# Minimum direct gap and effective electron mass across crystals that contain zirconium

This page collects 11 crystals that contain zirconium together with their minimum direct gap and effective electron mass, which we calculated with PBE using CP2K. Before these calculations, all structures were relaxed with PBEsol. The mean atomic mass in the table was not calculated but simply worked out from each formula.

```
crystal             minimum direct gap (eV)  electron mass (mₑ)  mean atomic mass (u)
Ba2SrZr3O9 (Cmmm)                      3.47               0.468                    52
Zr2CoAuSn2 (R3m)                       0.97               1.197                   113
ZrTi3O8 (C222)                         2.21               0.638                    30
ZrSi3O8 (P3m1)                         4.73               0.820                    25
Ba2ZrHfO6 (P4/mmm)                     3.59               0.476                    64
ZrTiPb2O6 (Fm-3m)                      2.45               0.703                    65
Zr2HfSiO8 (Pmm2)                       1.76               0.405                    43
ZrGeO4 (I4_1/a)                        4.03               0.841                    38
Sr2ZrHfO6 (Pmm2)                       3.90               0.580                    54
Zr2AuRhSn2 (R3m)                       1.17               1.002                   120
ZrSi2O6 (C2)                           5.56               0.658                    27
```

No clear trend links the mean atomic mass to the effective electron mass in the data shown here. Splitting the table helps here: the 3 crystals that contain hafnium reach a mean effective electron mass of 0.487 mₑ, and the remaining ones 0.791 mₑ. Looking at the effective electron mass, the values span from 0.405 mₑ for Zr2HfSiO8 to 1.197 mₑ for Zr2CoAuSn2.

It should be kept in mind that some of these crystals exist only on paper, and calculations like these cannot show whether they can be made.